The table lists maximum atomic spin moment, band gap on the k-point mesh and volume per atom for 15 crystals of four elements, calculated with PBE+U in VASP. Zero stands for any gap under 0.1 eV. The mean atomic mass is not a result of the calculations, but follows directly from the chemical formula.

| crystal | max. spin moment of an atom (μB) | gap on the k-point mesh (eV) | volume per atom (Å³) | mean atomic mass (u) |
|---|---|---|---|---|
| Gd4Se3NCl3 (P6_3mc) | 6.87 | 2.7 | 23.85 | 89.7 |
| Cs4CrSbO5 (Cm) | 2.88 | 1.5 | 29.22 | 71.4 |
| Ca2GdZn9Co6 (P6/mmm) | 6.95 | 0.0 | 15.81 | 65.5 |
| BaLu2Co2O7 (C2/m) | 2.12 | 0.0 | 12.09 | 59.8 |
| Na4Eu2SnP4 (Cc) | 6.74 | 0.5 | 26.33 | 58.0 |
| RbCrTlF6 (Imma) | 2.89 | 0.0 | 17.64 | 50.6 |
| Cs3Fe2NiF9 (C2) | 3.77 | 3.9 | 17.78 | 49.3 |
| La3Cr5PbO14 (P321) | 2.92 | 0.7 | 13.94 | 48.2 |
| VPbBO4 (Cmce) | 1.91 | 1.4 | 12.25 | 47.6 |
| MgZr2MnO6 (R3) | 4.61 | 3.6 | 12.25 | 35.8 |
| SrGdSi4N7 (P6_3mc) | 6.84 | 2.6 | 12.29 | 35.0 |
| KNiMo2O8 (P-3m1) | 1.72 | 0.0 | 17.42 | 34.8 |
| Fe2NiAs2O8 (P2_1/c) | 3.75 | 2.0 | 12.71 | 34.5 |
| SrV2P2O10 (Fdd2) | 1.09 | 1.8 | 11.93 | 27.4 |
| Li3Mn2Ni2O8 (P-1) | 3.15 | 0.0 | 9.46 | 25.1 |

There is a general tendency for a larger volume per atom to go with a higher mean atomic mass. A departure from this pattern is seen for KNiMo2O8 and BaLu2Co2O7. Their volumes per atom are 17.42 Å³ and 12.09 Å³, so KNiMo2O8 has the larger volume per atom, but the mean atomic masses are 34.8 u and 59.8 u, so the mean atomic mass of KNiMo2O8 is lower.

Among these crystals, Cs4CrSbO5 has the largest volume per atom, 29.22 Å³, and Li3Mn2Ni2O8 has the smallest, 9.46 Å³. BaLu2Co2O7 and SrV2P2O10 have nearly the same volume per atom (12.09 Å³ and 11.93 Å³), yet their mean atomic masses differ clearly: 59.8 u and 27.4 u.

The calculations describe the crystals as given, but they cannot show whether each one can be made, and some have so far existed only on paper.